For 10 crystals that contain germanium, the density and mean nearest-neighbour distance are given in the following table. The values were obtained from calculations with r2SCAN in VASP. It should be kept in mind that the mean atomic mass follows from the formula and is not a result of the calculations.

```
crystal,structure,mean atomic mass (u),density (g/cm³),mean nearest-neighbour distance (Å)
ZrGe3O8,Cmmm,36.4,6.1,1.961
ScInSiGeO7,C2,33.9,4.6,1.758
MgGeN2,R3m,31.2,4.3,1.874
GePb6C5,P31m,114.7,9.3,2.335
Ge11Pb5,P3m1,114.7,6.7,2.585
KAlGe,P4/nmm,46.2,3.0,2.860
SiGe5Sn2,P-42m,78.6,5.2,2.495
GeSb2O6,P-31m,45.8,5.8,2.039
GeSe2,Pbcn,76.9,5.2,2.494
Sc2GeS4,Cmme,41.5,3.3,2.576
```

The mean nearest-neighbour distance ranges from 1.758 Å for ScInSiGeO7 to 2.860 Å for KAlGe. As a rule, crystals with a higher mean atomic mass are seen to have a larger mean nearest-neighbour distance as well, although there are exceptions. Not all crystals follow the trend, as GePb6C5 and KAlGe show. The mean atomic mass is higher for GePb6C5 (114.7 u versus 46.2 u), but the mean nearest-neighbour distance of GePb6C5, 2.335 Å, is smaller than that of KAlGe, 2.860 Å. The mean atomic mass of KAlGe (46.2 u) is close to that of GeSb2O6 (45.8 u). Their mean nearest-neighbour distance, however, differs clearly, with 2.860 Å for KAlGe against 2.039 Å for GeSb2O6.